Effective hole mass, minimum direct gap and volume per atom across crystals of space group Cm

We look at 9 crystals of space group Cm. Their effective hole mass, minimum direct gap and volume per atom were calculated with PBE. The code was VASP 6.6.1.

```
crystal	hole mass (mₑ)	minimum direct gap (eV)	volume per atom (Å³)
Si5Ge3	0.152	0.38	21.64
Zn3Be3Se2S4	0.426	2.86	18.26
Al3Ga2Sb5	0.095	0.58	30.16
MgSnBi2O6	1.587	3.13	14.42
Zr4SN4O	0.784	2.01	17.15
HfSi4C5	0.946	1.49	11.50
Al3In2As3P2	0.203	1.09	24.56
Zn3PbTe2SeS	0.778	1.19	28.26
AlGa6As5P2	0.113	0.71	22.85
```

The volume per atom ranges from 11.50 Å³ for HfSi4C5 to 30.16 Å³ for Al3Ga2Sb5. Crystals with a larger volume per atom mostly have a smaller effective hole mass.

Compare Zn3PbTe2SeS with Si5Ge3. Zn3PbTe2SeS has the larger volume per atom: 28.26 Å³ against 21.64 Å³. Its effective hole mass is larger, though: 0.778 mₑ against 0.152 mₑ. 3 crystals here contain aluminium. Their mean volume per atom is 25.86 Å³. For the others, it is 18.54 Å³.